# Results for point defects in crystals that contain yttrium: distance to the site's neighbours, density of states near the Fermi level and change in volume per atom

Calculations with r2SCAN+SOC in the unnamed code give the distance to the site's neighbours, density of states near the Fermi level and change in volume per atom of 7 point defects in crystals that contain yttrium. The table collects the results.

```
crystal	crystal structure	defect	mean distance to neighbours (Å)	DOS within 0.4 eV of the Fermi level (states/eV per atom)	change in volume (%)
YAl2	cubic Laves	Zr-doped, cell of 24 atoms	3.2439	0.441	-1.8
Y5Si3	P6_3/mcm	La-doped, cell of 32 atoms	3.1659	0.570	1.2
YSi2	I4_1/amd	As-doped, cell of 30 atoms	2.5206	0.408	1.2
Y2BiO2	I4/mmm	25% S	2.5021	0.178	10.6
Y8C3N	R-3m	12.5% Hf	2.2009	0.717	-4.3
YB4	P4/mbm	Al-doped, cell of 40 atoms	1.9564	0.122	4.2
YC2	I4/mmm	P-doped, cell of 24 atoms	1.6988	0.244	3.1
```

On the whole, the density of states near the Fermi level is lower where the change in volume per atom is larger. This is a tendency, not a law. Compare La-doped Y5Si3 and Zr-doped YAl2. The change in volume per atom of La-doped Y5Si3 is larger, at 1.2 % against -1.8 %. Yet its density of states near the Fermi level is higher: 0.570 states/eV per atom against 0.441 states/eV per atom. Of all entries, Y8C3N with 12.5% Hf has the highest density of states near the Fermi level (0.717 states/eV per atom). At the other end stands Al-doped YB4, with 0.122 states/eV per atom.